For 17 crystals of space group Pmmm that contain germanium, the maximum zone-centre phonon frequency without LO shift, mean nearest-neighbour distance, density and formation energy were calculated with PET-OMat-S using UPET 0.3.1. The results are collected in the following table.

| crystal | max. phonon at Γ, no LO shift (cm⁻¹) | mean nearest-neighbour distance (Å) | density (g/cm³) | formation energy (eV/atom) |
|---|---|---|---|---|
| Ta2ZnGe | 226 | 2.85 | 12.598 | 0.01 |
| Ta2SiGe | 334 | 2.63 | 11.659 | -0.11 |
| Ta4Si3Ge | 380 | 2.60 | 11.309 | -0.17 |
| Ta3Ge5 | 260 | 2.65 | 10.997 | 0.00 |
| Hf2TaNbGe4 | 251 | 2.68 | 10.626 | -0.28 |
| Mn2HgGe | 219 | 2.69 | 10.081 | 0.19 |
| TiTaGe2 | 223 | 2.79 | 9.428 | -0.19 |
| V2GePb | 297 | 2.71 | 9.106 | 0.39 |
| HfNbSiGe | 333 | 2.66 | 8.835 | -0.34 |
| V2GeSn | 322 | 2.66 | 7.443 | 0.13 |
| Hf2SiGeTe8 | 256 | 2.81 | 6.415 | -0.21 |
| Cd2Ge2Te3Se | 118 | 2.95 | 6.409 | -0.20 |
| Zr2SiGe | 321 | 2.75 | 6.255 | -0.58 |
| TiNbSiGe | 358 | 2.61 | 6.205 | -0.36 |
| Ti2V2Si3Ge | 414 | 2.55 | 5.177 | -0.37 |
| LiLaGeP2 | 341 | 2.62 | 4.794 | -0.75 |
| Cs2Ge2I3Br3 | 126 | 3.11 | 4.331 | -1.08 |

The formation energy ranges from -1.08 eV/atom for Cs2Ge2I3Br3 to 0.39 eV/atom for V2GePb. Crystals with a higher density tend to have a higher formation energy as well, although the relation is not strict. One departure from the trend concerns Ta2SiGe and V2GePb. With a density of 11.659 g/cm³, Ta2SiGe lies above V2GePb at 9.106 g/cm³, but its formation energy, -0.11 eV/atom, is lower than that of V2GePb, 0.39 eV/atom.